The volume per atom and density of crystals of space group P4/mmm from calculation

The calculations used r2SCAN as implemented in VASP. They were carried out for 9 crystals of space group P4/mmm. The table gives the resulting volume per atom and density. Unlike the other columns, the mean atomic mass is fixed by the formula.

| crystal | mean atomic mass (u) | volume per atom (Å³) | density (g/cm³) |
|---|---|---|---|
| Pb3Cl | 164 | 30.6 | 8.9 |
| FeSi2 | 37 | 12.3 | 5.0 |
| H | 1 | 7.8 | 0.2 |
| TlSn | 162 | 28.5 | 9.4 |
| Al3Au | 69 | 16.2 | 7.1 |
| HfMoC2 | 75 | 11.3 | 11.0 |
| Al3Cu | 36 | 14.6 | 4.1 |
| HgS3 | 74 | 18.4 | 6.7 |
| CeCr2Si2C | 52 | 14.3 | 6.1 |

The largest volume per atom in the table belongs to Pb3Cl, with 30.6 Å³. The smallest belongs to H, with 7.8 Å³. In most pairs of crystals, the one with the larger volume per atom also has the higher mean atomic mass. Al3Cu and HfMoC2 go against this tendency. Al3Cu has the larger volume per atom, 14.6 Å³ against 11.3 Å³. Yet its mean atomic mass is lower, 36 u against 75 u.